The following table contains calculated mean nearest-neighbour distance and surface energy for 11 films with (110) faces. The calculations were done with PET-OMat-S in UPET 0.3.1.

| crystal | crystal structure | film | mean nearest-neighbour distance (Å) | surface energy (J/m²) |
|---|---|---|---|---|
| MnIrB4(110) | Pmm2 | 4.8 Å | 1.8086 | 1.748 |
| GaN(110) | zinc blende | 15.9 Å | 1.9426 | 1.754 |
| Co(110) | fcc | 6.2 Å | 2.3894 | 2.507 |
| Ni(110) | fcc | 11.2 Å | 2.4200 | 2.450 |
| TiCo(110) | CsCl type | 6.2 Å | 2.4941 | 1.763 |
| LaIrP(110) | I4_1md | 8.7 Å | 2.5387 | 1.006 |
| ZrSi2(110) | Cmcm | 10.7 Å | 2.5509 | 1.698 |
| MnGa(110) | P4/mmm | 11.5 Å | 2.6227 | 1.295 |
| NbAs2(110) | I4/mmm | 4.8 Å | 2.6812 | 0.779 |
| InNi(110) | CsCl type | 11.0 Å | 2.6853 | 0.865 |
| SnSb(110) | P4/mmm | 8.7 Å | 2.9529 | 0.320 |

I obtain the largest mean nearest-neighbour distance for SnSb(110), with 2.9529 Å, and the smallest for MnIrB4(110), with 1.8086 Å. Crystals with a higher surface energy tend to have a smaller mean nearest-neighbour distance, although the trend is not without exceptions.

The tendency does not hold for Ni(110) and MnIrB4(110). The surface energy of Ni(110) is higher (2.450 J/m², against 1.748 J/m² for MnIrB4(110)). Its mean nearest-neighbour distance is larger (2.4200 Å, against 1.8086 Å). For GaN(110) and TiCo(110) I obtain nearly equal surface energies (1.754 J/m² and 1.763 J/m²) but distinctly different mean nearest-neighbour distances, namely 1.9426 Å and 2.4941 Å.